All values below are calculated results, not measurements: electron affinity, band gap and ionisation energy of 10 sheets that contain hydrogen, obtained with HSE06@PBE using GPAW. Before these calculations, all crystal structures were relaxed with r2SCAN+D3(BJ).

```
crystal,form,electron affinity (eV),band gap (eV),ionisation energy (eV)
SiH,single layer,2.59,2.923,5.51
CdH2O2,3 layers,2.06,3.517,5.58
ZnCdH4O4,2 layers,1.58,3.830,5.41
MgCdH4O4,2 layers,1.28,4.101,5.38
ZnH2O2,4 layers,1.11,4.225,5.34
Mg2H2O3,single layer,0.86,4.254,5.11
SnH4N2F2,single layer,1.87,4.995,6.87
CaH2O2,3 layers,0.85,5.366,6.21
LiHO,2 layers,0.86,5.561,6.42
AlHO2,4 layers,0.92,6.071,6.99
```

As band gap goes up, electron affinity mostly goes down: entries with a larger band gap usually show a smaller electron affinity. The tendency breaks for SnH4N2F2 and MgCdH4O4. Although the band gap of SnH4N2F2 (4.995 eV) is larger than that of MgCdH4O4 (4.101 eV), the electron affinity of SnH4N2F2 (1.87 eV) is larger than that of MgCdH4O4 (1.28 eV). Another case of this kind concerns AlHO2 and CaH2O2. Of the two, AlHO2 has the larger band gap, 6.071 eV as opposed to 5.366 eV, whereas its electron affinity is larger: 0.92 eV against 0.85 eV for CaH2O2. For the 3 entries that contain cadmium, the average band gap comes to 3.816 eV, and for the remainder to 4.771 eV.